Below are 9 cobalt-doped crystals with their change in volume per atom and distance to the site's neighbours, all calculated with r2SCAN using VASP.

\begin{tabular}{lrrrr}
\hline
crystal & crystal structure & defect & change in volume (\%) & mean distance to neighbours (Å) \\
\hline
Ga2Pt & antifluorite & Co-doped, cell of 24 atoms & -2.0 & 2.4190 \\
Si7Sn & I-42m & Co-doped, cell of 32 atoms & -1.0 & 2.2599 \\
Si & P6\_3/mmc & Co-doped, cell of 36 atoms & -1.0 & 2.2439 \\
ZrCuSiP & P4/nmm & Co-doped, cell of 32 atoms & -0.8 & 2.4306 \\
NbAlRu2 & Heusler & Co-doped, cell of 32 atoms & -0.7 & 2.6388 \\
NiTe2 & Pa-3 & Co-doped, cell of 24 atoms & -0.5 & 2.5815 \\
Fe2B & I4/mcm & Co-doped, cell of 24 atoms & -0.5 & 2.4961 \\
Al5Ni2 & P6\_3/mmc & Co-doped, cell of 28 atoms & -0.3 & 2.4180 \\
K2PtC2 & P-3m1 & Co-doped, cell of 30 atoms & -0.2 & 1.9009 \\
\hline
\end{tabular}

The distance to the site's neighbours ranges from 1.9009 Å for Co-doped K2PtC2 to 2.6388 Å for Co-doped NbAlRu2. No clear link between distance to the site's neighbours and change in volume per atom appears in these data.